VASP 6.6.1 was used to compute the gap between filled and empty levels, distance to the site's neighbours and change in volume per atom of 6 cadmium-doped crystals with HSE06. The table collects the results.

```
crystal      crystal structure                      defect  gap between filled and empty levels (eV)  mean distance to neighbours (Å)  change in volume (%)
CuAgHgGeTe4                I-4  Cd-doped, cell of 40 atoms                                      0.46                           2.8660                  0.31
Cu2HgSiTe4               I-42m  Cd-doped, cell of 40 atoms                                      1.03                           2.8448                  0.09
GaCuTe2                  I-42d  Cd-doped, cell of 40 atoms                                      0.00                           2.8138                  2.55
ZnSe               zinc blende  Cd-doped, cell of 54 atoms                                      2.37                           2.6129                  0.90
YGaO3                   P6_3cm  Cd-doped, cell of 30 atoms                                      1.10                           2.1794                  2.62
SiC                     P6_3mc  Cd-doped, cell of 48 atoms                                      0.00                           2.1684                  2.06
```

Cd-doped YGaO3 has the largest change in volume per atom in the table, at 2.62 %. Cd-doped Cu2HgSiTe4 has the smallest, at 0.09 %. There is a clear trend. A larger change in volume per atom tends to come with a smaller distance to the site's neighbours. A few crystals may break it. The tendency does not hold for Cd-doped CuAgHgGeTe4 and Cd-doped Cu2HgSiTe4. With 0.31 % against 0.09 %, Cd-doped CuAgHgGeTe4 has the larger change in volume per atom, but with 2.8660 Å against 2.8448 Å, its distance to the site's neighbours is larger.